# Films that contain germanium: minimum direct gap, electron affinity and surface energy relative to the bulk and H2

This table contains 7 films that contain germanium. Their minimum direct gap, electron affinity and surface energy relative to the bulk and H2 were not taken from experiment but calculated with r2SCAN in VASP 6.6.1.

```
crystal,crystal structure,film,minimum direct gap (eV),electron affinity (eV),surface energy against bulk and H2 (J/m²)
GeSn(001),Pmma,"6.2 Å, H-capped",0.9,4.2,0.853
Si3Ge(010),Pmc2_1,"13.4 Å, H-capped",0.9,3.6,0.222
SiGe(10-10),wurtzite,"10.1 Å, H-capped",1.1,3.5,0.219
SiGe2(100),C2/m,"11.9 Å, H-capped",1.2,3.3,0.252
Si4GeSn(11-20),P3m1,"6.1 Å, H-capped",1.7,3.3,0.136
SiGe3(11-20),R3m,"7.9 Å, H-capped",1.4,3.2,0.288
Si2Ge3Sn(11-20),P3m1,"6.1 Å, H-capped",1.7,3.1,0.208
```

A tendency is seen for the minimum direct gap to be smaller where the electron affinity is larger. An exception to this tendency is Si4GeSn(11-20): its electron affinity is larger than that of SiGe3(11-20) (3.3 eV against 3.2 eV), yet its minimum direct gap is larger (1.7 eV against 1.4 eV). Of all entries, GeSn(001) has the largest electron affinity, at 4.2 eV, and Si2Ge3Sn(11-20) the smallest, at 3.1 eV.